### Calculated effective hole mass, band gap and effective electron mass for crystals of space group Pm

For 6 crystals of space group Pm, effective hole mass, band gap and effective electron mass were calculated with revTPSS using VASP. The results are tabulated below. The calculations use structures relaxed with PBE. The mean atomic mass column follows directly from each formula and was not calculated.

```
crystal	mean atomic mass (u)	hole mass (mₑ)	band gap (eV)	electron mass (mₑ)
BaCa7Zn4S12	44.34	0.73	2.36	0.52
Sc2Sb2Te3Se3	95.31	0.67	0.40	0.45
Si2GeSnO8	31.29	1.41	2.16	0.30
BaZn4Pb7S12	93.08	0.37	1.41	0.30
Ga3AlN4	36.52	0.51	2.09	0.18
AlGa2In3P6	58.06	0.19	1.09	0.10
```

In most cases, the effective hole mass increases as the effective electron mass does. One exception is Sc2Sb2Te3Se3 compared with Si2GeSnO8: its effective electron mass is larger (0.45 mₑ against 0.30 mₑ), but its effective hole mass is smaller (0.67 mₑ against 1.41 mₑ). Of the crystals listed, BaCa7Zn4S12 has the largest effective electron mass (0.52 mₑ) and AlGa2In3P6 the smallest effective electron mass (0.10 mₑ).